## Table of sheets that contain tellurium with their computed energy above the bulk, mean nearest-neighbour distance, layer spacing and band gap

Each row is one of 13 sheets that contain tellurium, and the columns give the energy above the bulk, mean nearest-neighbour distance, layer spacing and band gap. The numbers are calculated, using r2SCAN+D3(BJ) as implemented in the unnamed plane-wave code.

```
crystal          form  energy above the bulk (J/m²)  mean nearest-neighbour distance (Å)  layer spacing (Å)  band gap (eV)
Bi3SbTe3Se3  2 layers                         0.313                                2.909              10.13           0.73
ScSbTe2Se    3 layers                         0.427                                2.850              10.03           0.00
In4TeSeS2    3 layers                         0.239                                2.582               8.59           1.26
YSiTe3       3 layers                         0.270                                2.592               7.30           1.19
GeBiTe3      4 layers                         0.288                                2.668               7.29           0.77
InGeTe3      2 layers                         0.295                                2.629               7.21           1.15
SiSbTe3      4 layers                         0.321                                2.592               7.14           0.83
SiTe2        2 layers                         0.276                                2.515               6.84           1.41
WTeSe        3 layers                         0.526                                2.600               6.81           0.28
Zr2TiTe6     2 layers                         0.406                                2.834               6.73           0.00
Mo5Te2Se8    2 layers                         0.446                                2.547               6.68           1.25
MoTeS        2 layers                         0.656                                2.519               6.62           0.00
W2TeS3       2 layers                         0.523                                2.454               6.60           0.67
```

The energy above the bulk spans from 0.239 J/m² for In4TeSeS2 up to 0.656 J/m² for MoTeS. The energy above the bulk and the band gap mostly pull in opposite directions here. Where the energy above the bulk is higher, the band gap is usually smaller.

One pair that breaks the pattern is Mo5Te2Se8 and Bi3SbTe3Se3. The energy above the bulk of Mo5Te2Se8 is 0.446 J/m² and that of Bi3SbTe3Se3 is 0.313 J/m², yet the band gap of Mo5Te2Se8, 1.25 eV, is larger than the 0.73 eV of Bi3SbTe3Se3. Comparing W2TeS3 with Zr2TiTe6 likewise goes against the trend. With 0.523 J/m², W2TeS3 has a higher energy above the bulk than Zr2TiTe6 at 0.406 J/m², but W2TeS3 ends up with a band gap of 0.67 eV, which is larger than the 0.00 eV we get for Zr2TiTe6. The 3 crystals that contain silicon have a mean energy above the bulk of 0.289 J/m². For the rest, the mean is 0.412 J/m².